Calculated Fermi velocity and density of states near the Fermi level of crystals that contain titanium

The Fermi velocity and density of states near the Fermi level of 9 crystals that contain titanium were calculated with PW91, using SIESTA, and are collected in the table. The crystal structures had previously been relaxed with PBEsol.

```
crystal	mean Fermi velocity (×10⁵ m/s)	DOS within 0.2 eV of the Fermi level (states/eV per atom)
TiNi (P2_1/m)	2.108	0.645
TiCo2Cu (P3m1)	2.584	0.887
TiAlCoCu (P4mm)	2.965	0.680
TiCoAg2 (P4mm)	3.357	0.653
TiNi (CsCl type)	3.473	1.356
ZrTiN2 (P-3m1)	3.682	0.417
HfTiGe2 (Cmmm)	3.948	0.444
Ti2CN (R-3m)	6.145	0.323
TiN (rock salt)	7.289	0.404
```

There is a general tendency for the density of states near the Fermi level to decrease as the Fermi velocity increases. Compare TiNi (CsCl type) with TiNi (P2_1/m): the Fermi velocity is 3.473 ×10⁵ m/s and 2.108 ×10⁵ m/s respectively, so TiNi (CsCl type) has the higher Fermi velocity, yet its density of states near the Fermi level is higher (1.356 states/eV per atom against 0.645 states/eV per atom).